For 16 crystals of two elements, Debye temperature, Drude plasma energy and phonon-limited resistivity at 300 K were calculated with PBEsol, using the unnamed plane-wave code. The results are tabulated below.

| crystal | structure | elastic Debye temperature (K) | Drude plasma energy (eV) | resistivity from phonons at 300 K (μΩ cm) |
|---|---|---|---|---|
| LuAu2 | I4/mmm | 216 | 5.2 | 8.0 |
| In3Ir2 | P-3m1 | 259 | 5.3 | 17.5 |
| Hf2C | CdI2 type | 307 | 3.8 | 22.5 |
| PdRh2 | Immm | 436 | 6.9 | 9.7 |
| AuSn | NiAs type | 169 | 7.4 | 11.0 |
| Ru3Si2 | P-3m1 | 400 | 6.3 | 24.3 |
| NiRu2 | P-62m | 495 | 4.7 | 24.0 |
| W3Mo | P4/mmm | 391 | 7.7 | 5.3 |
| Zn3Pt | P-6m2 | 274 | 7.0 | 9.2 |
| Ta2Mo3 | R-3m | 368 | 6.6 | 5.5 |
| NiSi2 | fluorite | 468 | 5.5 | 11.1 |
| V2In | I4/mmm | 455 | 4.1 | 16.2 |
| Cu2Ir | CdI2 type | 377 | 6.6 | 8.9 |
| ZrAl3 | Cu3Au type | 528 | 6.7 | 9.4 |
| YSn3 | Cu3Au type | 194 | 7.5 | 21.2 |
| CuIr | P-3m1 | 367 | 6.4 | 11.1 |

Debye temperature is highest for ZrAl3, at 528 K, and lowest for AuSn, at 169 K. In this set, Debye temperature does not follow Drude plasma energy in any clear way. With Drude plasma energy of 6.6 eV and 6.7 eV, Ta2Mo3 and ZrAl3 are near twins in that respect. In Debye temperature they differ: 368 K and 528 K.